We calculated longitudinal speed of sound, elastic constant C44, elastic constant C12 and elastic constant C11 for 12 crystals of two elements. The runs used WC in SIESTA. Results are in the table.

| crystal | structure | longitudinal speed of sound (km/s) | C44 (GPa) | C12 (GPa) | C11 (GPa) |
|---|---|---|---|---|---|
| CdTe | rock salt | 3.670 | 16.0 | 34.6 | 130.72 |
| MgS | wurtzite | 6.168 | 17.8 | 48.8 | 80.55 |
| Si3Bi4 | P-43m | 3.057 | 21.0 | 33.2 | 60.21 |
| SrTe2 | I4/mcm | 3.405 | 21.3 | 42.7 | 62.16 |
| Ga2Au | antifluorite | 3.246 | 22.9 | 75.4 | 92.41 |
| NiAu3 | Cu3Au type | 3.716 | 58.5 | 186.9 | 213.81 |
| CuAg3 | Cu3Au type | 4.222 | 66.6 | 117.5 | 155.33 |
| NbN | rock salt | 7.754 | 78.2 | 146.9 | 685.36 |
| AlF3 | ReO3 type | 8.951 | 115.3 | 59.7 | 228.65 |
| ZrAs | P6_3/mmc | 5.746 | 119.0 | 90.0 | 190.48 |
| Ni3Ru | Cu3Au type | 6.178 | 145.0 | 214.4 | 337.09 |
| NbSi2 | I4/mmm | 7.986 | 183.8 | 141.2 | 262.70 |

The trend is positive. Crystals whose elastic constant C11 is higher usually show a higher elastic constant C44. The trend fails for CdTe and SrTe2. Of the two, CdTe has the higher elastic constant C11, at 130.72 GPa against 62.16 GPa. Yet its elastic constant C44 of 16.0 GPa is lower than the 21.3 GPa of SrTe2. The elastic constant C44 ranges from 16.0 GPa for CdTe to 183.8 GPa for NbSi2.